**Minimum direct gaps for a set of crystals that contain indium**

With HSEsol in VASP, the minimum direct gaps were calculated for 8 crystals that contain indium. The table collects the results. For the crystal structures, a prior relaxation with PBEsol was used. Of the listed quantities, only the mean atomic mass is not a calculated result, since the formula fixes it. Whether every crystal listed here can actually be made is not something these calculations show, and some are known only on paper.

```
crystal            minimum direct gap (eV)  mean atomic mass (u)
AlIn3Sb4 (P3m1)                        0.7                107.31
AlIn3N4 (P3m1)                         1.2                 53.43
GaInP2 (R3m)                           1.5                 61.62
Sc3AlIn2N6 (P3m1)                      2.3                 39.63
GaInCu2O4 (R-3m)                       2.9                 46.95
GaInO3 (R3c)                           3.4                 46.51
ScGa2InO6 (P3m1)                       3.5                 39.52
ScInO3 (R-3)                           5.0                 41.55
```

- Of all entries, ScInO3 has the largest minimum direct gap (5.0 eV) and AlIn3Sb4 the smallest (0.7 eV).
- On the whole, minimum direct gap and mean atomic mass move in opposite directions: where the minimum direct gap is larger, the mean atomic mass tends to be lower.
- One exception is GaInO3: its minimum direct gap is larger than that of Sc3AlIn2N6 (3.4 eV against 2.3 eV), yet its mean atomic mass is higher, at 46.51 u against 39.63 u.
- Averaged over the 4 crystals that contain oxygen, the minimum direct gap is 3.7 eV, against 1.4 eV for the rest.